The volume per atom, formation energy and shear modulus of crystals of space group Pm that contain nitrogen from calculation

Calculated values of volume per atom, formation energy and shear modulus for 8 crystals of space group Pm that contain nitrogen are collected in the table. All calculations used PET-OMat-S and were run in UPET.

| crystal | volume per atom (Å³) | formation energy (eV/atom) | shear modulus (GPa) |
|---|---|---|---|
| TaNbV2N4 | 9.89 | −1.1568 | 225.8 |
| TaNb3PN3 | 12.34 | −0.9012 | 156.5 |
| TaNbVC2N | 11.25 | −0.3758 | 118.0 |
| HfTiN | 13.98 | −1.3066 | 117.5 |
| TaNb7C2N2 | 14.10 | −0.6679 | 88.7 |
| MgGaInSnN4 | 14.07 | −0.2817 | 68.8 |
| Ga3As3N8 | 12.87 | 0.2712 | 57.9 |
| GaIn3SbN3 | 18.33 | 0.0987 | 32.3 |

- The volume per atom ranges from 9.89 Å³ for TaNbV2N4 to 18.33 Å³ for GaIn3SbN3.
- Crystals with a higher shear modulus tend to have a smaller volume per atom.
- One departure from this trend concerns TaNb7C2N2 and Ga3As3N8. Although the shear modulus of TaNb7C2N2 is higher (88.7 GPa versus 57.9 GPa), its volume per atom is larger (14.10 Å³ versus 12.87 Å³).
- A mean volume per atom of 11.89 Å³ is found for the 4 crystals that contain niobium, compared with 14.81 Å³ for all others.